## Crystals of three elements: Fermi velocity and formation energy

The table holds calculated Fermi velocity and formation energy. It covers 8 crystals of three elements. The calculations used PBEsol in VASP 6.6.1.

| crystal | structure | mean Fermi velocity (×10⁵ m/s) | formation energy (eV/atom) |
|---|---|---|---|
| Li2TlCd | F-43m | 11.0 | −0.270 |
| InCu2Ag | P3m1 | 9.3 | 0.186 |
| TaNbMo2 | P2/m | 6.2 | −0.095 |
| SiGe2Pb | R3m | 6.0 | 0.241 |
| NiIr2Ru | P3m1 | 3.6 | 0.069 |
| NiPtMo2 | Pmmm | 3.6 | −0.170 |
| AlCuRu2 | Pmm2 | 2.8 | −0.052 |
| AgPt2Ir | C2/m | 2.7 | 0.185 |

Sorting by Fermi velocity gives no clear order in the formation energy. Of all entries, SiGe2Pb has the highest formation energy: 0.241 eV/atom. At the other end is Li2TlCd, with −0.270 eV/atom.